The values in the following table are the longitudinal speed of sound, density, lattice parameter a and formation energy of 8 crystals of space group P-43m that contain antimony. I obtained them from r2SCAN calculations carried out in the unnamed plane-wave code.

```json
[
  {"crystal": "Sc4PdPt3Sb4", "longitudinal speed of sound (km/s)": 4.72, "density (g/cm³)": 8.81, "a (Å)": 6.350, "formation energy (eV/atom)": -1.275},
  {"crystal": "La4Pt4BiSb3", "longitudinal speed of sound (km/s)": 3.62, "density (g/cm³)": 9.81, "a (Å)": 6.863, "formation energy (eV/atom)": -1.264},
  {"crystal": "La4Pt4Bi3Sb", "longitudinal speed of sound (km/s)": 3.54, "density (g/cm³)": 10.47, "a (Å)": 6.914, "formation energy (eV/atom)": -1.200},
  {"crystal": "Sc4Pd3PtSb4", "longitudinal speed of sound (km/s)": 4.88, "density (g/cm³)": 7.68, "a (Å)": 6.345, "formation energy (eV/atom)": -1.193},
  {"crystal": "In4Sb3P", "longitudinal speed of sound (km/s)": 3.81, "density (g/cm³)": 5.44, "a (Å)": 6.391, "formation energy (eV/atom)": -0.241},
  {"crystal": "GaIn3Sb4", "longitudinal speed of sound (km/s)": 3.63, "density (g/cm³)": 5.58, "a (Å)": 6.450, "formation energy (eV/atom)": -0.231},
  {"crystal": "V4Fe4BiSb3", "longitudinal speed of sound (km/s)": 5.38, "density (g/cm³)": 8.58, "a (Å)": 5.786, "formation energy (eV/atom)": 0.009},
  {"crystal": "V4Fe4Bi3Sb", "longitudinal speed of sound (km/s)": 4.67, "density (g/cm³)": 9.73, "a (Å)": 5.856, "formation energy (eV/atom)": 0.233}
]
```

Of the crystals listed, V4Fe4BiSb3 has the highest longitudinal speed of sound, 5.38 km/s, and La4Pt4Bi3Sb the lowest, 3.54 km/s. Where one crystal has a larger lattice parameter a than another, its longitudinal speed of sound is usually lower. The longitudinal speed of sound of Sc4PdPt3Sb4 is higher than that of V4Fe4Bi3Sb (4.72 km/s against 4.67 km/s), even though Sc4PdPt3Sb4 has the larger lattice parameter a (6.350 Å against 5.856 Å).